# Calculated minimum direct gaps for crystals that contain germanium

The table lists 18 crystals that contain germanium together with their minimum direct gaps, as calculated with HSE06 in VASP. The crystal structures were relaxed beforehand with PBEsol. The mean atomic mass in the table follows from the formula alone, so no calculation was needed for it.

\begin{tabular}{lrr}
\hline
crystal & minimum direct gap (eV) & mean atomic mass (u) \\
\hline
SiGe3O8 (P2/m) & 4.238 & 31 \\
Mg4SiGeO8 (P3m1) & 5.824 & 23 \\
Si2GeSnO8 (Immm) & 4.420 & 31 \\
HfPtGe (half-Heusler) & 2.125 & 149 \\
SiGe (P-6m2) & 1.178 & 50 \\
Si7Ge (Pmm2) & 1.256 & 34 \\
Cd2GePbO6 (R3) & 1.334 & 60 \\
Si2GeN4 (Cc) & 5.015 & 26 \\
TiZn2GeO6 (R3) & 4.698 & 35 \\
Ti3GeO8 (P312) & 5.134 & 29 \\
Si5Ge (P3m1) & 2.171 & 36 \\
Ge2TeSe (R3m) & 0.673 & 88 \\
TiGeO4 (P6\_3) & 6.123 & 31 \\
GeO2 (P3\_121) & 5.399 & 35 \\
OsGe (P2\_13) & 1.023 & 131 \\
SiGe5 (P2/m) & 1.143 & 65 \\
Si7Ge (P3m1) & 1.544 & 34 \\
GeO2 (P6\_3/mmc) & 4.490 & 35 \\
\hline
\end{tabular}

- The minimum direct gap is largest for TiGeO4 and smallest for Ge2TeSe, with values of 6.123 eV and 0.673 eV.
- On the whole, the mean atomic mass goes down as the minimum direct gap goes up, although some crystals may not fit the trend.
- GeO2 (P3_121) and SiGe3O8 go against this. The minimum direct gap of GeO2 (P3_121) is larger (5.399 eV versus 4.238 eV), but its mean atomic mass, 35 u, is higher than the 31 u of SiGe3O8.